We calculated the density of states near the Fermi level and Fermi velocity of 13 crystals of space group P4/mmm with revTPSS, running the calculations in VASP 6.6.1. The table gathers the results. Before these calculations, the crystal structures had been relaxed with a different method, r2SCAN. The mean atomic mass is listed for convenience. It is taken from the formula, not from the calculations.

| crystal | DOS within 0.2 eV of the Fermi level (states/eV per atom) | mean Fermi velocity (×10⁵ m/s) | mean atomic mass (u) |
|---|---|---|---|
| Al3Cu | 0.296 | 11.03 | 36 |
| ZnPtTeSe | 0.308 | 10.26 | 117 |
| Ga2TeS | 0.345 | 8.95 | 75 |
| Al2TeS | 0.347 | 8.47 | 53 |
| Al3Pt | 0.326 | 8.42 | 69 |
| HfGa2Ag | 0.320 | 7.22 | 106 |
| Hg2TeS | 0.498 | 6.16 | 140 |
| Al3Co | 0.436 | 5.88 | 35 |
| Al3Mo | 0.523 | 5.70 | 44 |
| PdRu | 1.505 | 3.86 | 104 |
| TaVRu2 | 0.941 | 3.50 | 109 |
| TaCo2Rh | 0.727 | 3.31 | 100 |
| Nb2CuRu | 0.803 | 3.10 | 88 |

As a rough rule, crystals with a higher density of states near the Fermi level tend to have a lower Fermi velocity. Not every pair follows this rule. Ga2TeS has a higher density of states near the Fermi level than HfGa2Ag (0.345 states/eV per atom against 0.320 states/eV per atom), yet its Fermi velocity is higher: 8.95 ×10⁵ m/s against 7.22 ×10⁵ m/s. Judging by density of states near the Fermi level alone, you might expect the trend to hold for PdRu and TaCo2Rh, since PdRu has the higher density of states near the Fermi level (1.505 states/eV per atom against 0.727 states/eV per atom). It does not hold here either: the Fermi velocity of PdRu, 3.86 ×10⁵ m/s, is higher than the 3.31 ×10⁵ m/s found for TaCo2Rh. Of all the crystals listed, Al3Cu has the highest Fermi velocity and Nb2CuRu the lowest Fermi velocity, with 11.03 ×10⁵ m/s and 3.10 ×10⁵ m/s. The 3 crystals that contain ruthenium have a mean Fermi velocity of 3.49 ×10⁵ m/s. For the others the mean is 7.54 ×10⁵ m/s.